Comparison of bulk modulus, lattice parameter a and elastic constant C13 across crystals of space group P3m1 that contain chlorine

The values of bulk modulus, lattice parameter a and elastic constant C13 shown here for 9 crystals of space group P3m1 that contain chlorine come from PET-MAD-S 1.6+D3(BJ) calculations carried out in UPET 0.3.1.

| crystal | bulk modulus (GPa) | a (Å) | C13 (GPa) |
|---|---|---|---|
| CuBiSbCl | 34.3 | 3.9823 | 21.0 |
| Zn2NCl | 58.8 | 3.4082 | 14.8 |
| Ag4I3Cl | 19.6 | 4.4322 | 11.2 |
| Cd2BrCl3 | 23.0 | 3.8680 | 11.1 |
| ZnCd3Br2Cl6 | 23.6 | 3.7917 | 10.2 |
| TiAsCl | 39.6 | 3.4763 | 10.1 |
| Zn3CdBr2Cl6 | 25.7 | 3.6536 | 8.7 |
| Zn2BrCl3 | 26.7 | 3.5936 | 8.7 |
| Mg2BrCl3 | 24.7 | 3.6723 | 7.0 |

The bulk modulus and the lattice parameter a run roughly against each other in this table, in that a higher bulk modulus usually comes with a smaller lattice parameter a. This does not hold for CuBiSbCl and Mg2BrCl3. The bulk modulus of CuBiSbCl is higher (34.3 GPa against 24.7 GPa), but its lattice parameter a of 3.9823 Å is larger than the 3.6723 Å of Mg2BrCl3. Of the crystals in the table, 5 contain bromine. Their mean bulk modulus is 24.7 GPa, while that of the others is 38.1 GPa. Of all the entries, Zn2NCl comes out with the highest bulk modulus (58.8 GPa) and Ag4I3Cl with the lowest bulk modulus (19.6 GPa).